For 8 crystals of space group Imma, the table gives the band gap and lattice parameter a as calculated with r2SCAN+rVV10 using the unnamed plane-wave code. Unlike the other columns, the mean atomic mass follows directly from the formula.

```
crystal    mean atomic mass (u)  band gap (eV)  a (Å)
LaLuZr2O7                  55.3           3.56   7.47
PtSnSe4                   104.9           0.44   7.45
Ca3GeS                     45.0           0.90   7.26
CrAlCdS4                   45.7           1.67   7.22
ZnAlInO4                   38.7           2.79   5.88
SrZrO3                     45.4           4.15   5.81
MgZrO3                     32.7           3.67   5.69
Al3O4                      20.7           0.00   5.47
```

In this table, the lattice parameter a and the band gap show no clear relation. Such calculations leave open whether all of these crystals can be made. Several are known only on paper.